The 8 films that contain tin in the following table are characterised by their electron affinity, surface energy relative to the bulk and H2, ionisation energy and band gap, each value being the result of a calculation with PBE in the unnamed plane-wave code.

```
crystal         crystal structure              film  electron affinity (eV)  surface energy against bulk and H2 (J/m²)  ionisation energy (eV)  band gap (eV)
SiGe4Sn(11-20)               P3m1   8.3 Å, H-capped                    3.64                                      0.242                   4.531            0.9
Si3Sn(11-20)                  R3m  12.2 Å, H-capped                    3.64                                      0.071                   4.542            0.9
SiGeSn(010)                    Cm   8.4 Å, H-capped                    3.51                                      0.272                   4.656            1.1
Ge3Sn(11-20)                  R3m   6.4 Å, H-capped                    3.75                                      0.328                   4.659            0.9
Ge4Sn(100)                   C2/m   6.1 Å, H-capped                    3.69                                      0.375                   4.785            1.1
Si2Sn(11-20)                 P3m1   6.2 Å, H-capped                    3.34                                      0.143                   4.812            1.5
GeSn(110)             zinc blende   4.4 Å, H-capped                    3.54                                      0.387                   4.940            1.4
GeSn3(11-20)                 P3m1   4.5 Å, H-capped                    3.16                                      0.389                   5.306            2.1
```

Of the crystals listed, GeSn3(11-20) has the highest surface energy relative to the bulk and H2, 0.389 J/m², and Si3Sn(11-20) the lowest, at 0.071 J/m². The surface energy relative to the bulk and H2 and the ionisation energy tend to go together: where the surface energy relative to the bulk and H2 is higher, the ionisation energy is mostly higher as well. Compare SiGeSn(010) and Si2Sn(11-20). Although the surface energy relative to the bulk and H2 of SiGeSn(010) is higher (0.272 J/m² against 0.143 J/m²), its ionisation energy (4.656 eV) is lower than the 4.812 eV of Si2Sn(11-20). A mean surface energy relative to the bulk and H2 of 0.182 J/m² is found for the 4 crystals that contain silicon, and of 0.370 J/m² for the rest.